We calculated the electron mean free path at 300 K, electron–phonon coupling constant and volume per atom of 16 crystals of space group P4/mmm with r2SCAN, using the unnamed plane-wave code. The table shows the results. The mean atomic mass is taken from the formula, so it is not an output of the calculations.

```
crystal   electron mean free path at 300 K (nm)  mean atomic mass (u)  electron–phonon coupling λ  volume per atom (Å³)
In2Au                                       6.7                 142.2                         0.7                23.177
Ta5Mo3                                      7.3                 149.1                         0.7                16.963
TiMo5                                      16.4                  87.9                         0.2                15.656
Nb3AlCu2                                    6.2                  72.1                         0.4                15.405
Ti2AlRu                                     2.8                  55.9                         0.5                15.133
Ti2CuMo                                     3.1                  63.8                         0.7                15.074
TiAl2Cu                                     7.8                  41.3                         0.3                14.455
TiAl2Ni                                    11.2                  40.1                         0.2                13.833
NbAl3Ni2                                   12.4                  48.5                         0.3                13.331
InNi2Cu                                    21.0                  73.9                         0.1                12.908
ZrHfC2                                     23.2                  73.4                         0.2                12.780
ScZrN2                                     10.5                  41.0                         0.4                11.693
Al4Ni5Cu                                   17.8                  46.5                         0.2                11.548
ScHfN2                                     10.8                  62.9                         0.4                11.414
HfTiC2                                     16.4                  62.6                         0.2                11.404
ScTiN2                                      5.6                  30.2                         0.6                10.333
```

The electron mean free path at 300 K ranges from 2.8 nm for Ti2AlRu to 23.2 nm for ZrHfC2. The electron mean free path at 300 K and the electron–phonon coupling constant tend to move in opposite directions: a longer electron mean free path at 300 K usually goes with a smaller electron–phonon coupling constant. The tendency does not hold for In2Au and Ti2AlRu. Although the electron mean free path at 300 K of In2Au is longer (6.7 nm against 2.8 nm), its electron–phonon coupling constant is larger (0.7 against 0.5). The tendency also fails for Ta5Mo3 and Nb3AlCu2. Although Ta5Mo3 has the longer electron mean free path at 300 K, 7.3 nm against 6.2 nm for Nb3AlCu2, its electron–phonon coupling constant of 0.7 is larger than that of Nb3AlCu2, which is 0.4. Each step down the group in the series ScTiN2 5.6 nm, ScZrN2 10.5 nm, ScHfN2 10.8 nm leads to a higher electron mean free path at 300 K.